**Calculated layer spacing, effective electron mass and minimum direct gap of sheets that contain selenium**

Below, 15 sheets that contain selenium are listed together with their layer spacing, effective electron mass and minimum direct gap, which were obtained from rVV10 calculations in the unnamed code.

```
crystal,form,layer spacing (Å),electron mass (mₑ),minimum direct gap (eV)
PbSeO3,2 layers,4.22,0.56,3.1
Ag2WSe4,2 layers,5.23,0.63,1.3
GeSe,3 layers,5.63,0.17,1.0
PtSn2Se3S3,2 layers,5.79,1.14,1.0
Al2Se5,2 layers,6.30,0.26,1.4
Mo2SeS3,2 layers,6.33,0.53,1.1
ScSiSe3,2 layers,6.67,0.65,1.4
Ga4Se3S,2 layers,7.96,0.15,1.3
In2SeS,3 layers,8.28,0.16,0.7
Th2SeS5,2 layers,9.36,0.35,1.8
BiSbTeSe2,2 layers,9.83,0.09,0.5
Sb6Te4Se4S,2 layers,9.93,0.10,0.4
Bi3SbTe5Se,2 layers,10.31,0.08,0.5
HfIn2Se3,2 layers,10.68,0.47,0.4
PbAs2Te2Se2,2 layers,13.46,0.08,0.5
```

Crystals with a larger effective electron mass tend to have a smaller layer spacing. An exception is found in HfIn2Se3 and Ga4Se3S: the effective electron mass of HfIn2Se3 is larger (0.47 mₑ against 0.15 mₑ), yet its layer spacing is larger (10.68 Å against 7.96 Å). For the 4 entries that contain tellurium, the mean effective electron mass comes to 0.09 mₑ. The other entries give a mean of 0.46 mₑ.